**Volume per atom and band gap of crystals of four elements**

All 8 crystals of four elements in the table were run with PBEsol in VASP, and the columns give volume per atom and band gap. Calculations like these do not show whether all of these crystals can actually be made, and some exist only on paper.

```
crystal      structure  volume per atom (Å³)  band gap (eV)
ZrTi3S6O2         Amm2                 17.24            0.0
ZnBePb2As4       I-42m                 24.71            0.0
Cu5Ag4Sn2Sb         Cm                 15.97            0.0
ZrHf2TiSi4        Pmmm                 16.43            0.0
Zn3CdTeSe3          Cm                 25.15            0.3
NaLiIn2Te4        I422                 29.08            0.5
ZrGe2SnO8         P2/m                 10.96            1.3
LiZr2SbO6         C2/m                 16.19            2.3
```

The 3 crystals that contain oxygen have a mean band gap of 1.2 eV, the others one of 0.2 eV. Band gap and volume per atom show no clear relation here.